## Calculated transverse speed of sound and shear modulus for crystals of space group Imm2

This table holds transverse speed of sound and shear modulus for 17 crystals of space group Imm2. The values come from PET-OMat-S+D3(BJ) calculations in UPET 0.3.1.

| crystal | transverse speed of sound (km/s) | shear modulus (GPa) |
|---|---|---|
| CsInP2S6 | 1.6 | 8.35 |
| Cd2HgTe2S | 1.4 | 12.15 |
| Cd4HgSe5 | 1.5 | 13.64 |
| Mg5TeSeS3 | 2.3 | 15.19 |
| Ba3SrS6 | 2.0 | 17.51 |
| Al2InSbAs2 | 2.5 | 28.04 |
| In3AsP2 | 2.4 | 28.88 |
| AlGa4In2As7 | 2.5 | 33.19 |
| Al2InAsP2 | 3.2 | 38.17 |
| Al4GaAs5 | 3.1 | 39.75 |
| Al3AsP2 | 3.9 | 43.86 |
| Al5AsP4 | 4.1 | 44.83 |
| AuSi2P3 | 3.0 | 45.03 |
| Ga3AsP2 | 3.2 | 46.37 |
| Al5B2P7 | 4.8 | 59.77 |
| Zr3Ge3N8 | 3.6 | 74.39 |
| Ge3Sn3N8 | 4.1 | 117.91 |

The transverse speed of sound ranges from 1.4 km/s for Cd2HgTe2S to 4.8 km/s for Al5B2P7. Crystals with a higher transverse speed of sound mostly have a higher shear modulus. Al2InAsP2 runs against this: its transverse speed of sound is higher than that of AuSi2P3 (3.2 km/s against 3.0 km/s), but its shear modulus is lower (38.17 GPa against 45.03 GPa). Likewise, Al3AsP2 has a higher transverse speed of sound than Ga3AsP2 (3.9 km/s against 3.2 km/s), while its shear modulus is lower: 43.86 GPa against 46.37 GPa. The 4 crystals that contain sulfur have a mean transverse speed of sound of 1.8 km/s, the others one of 3.2 km/s.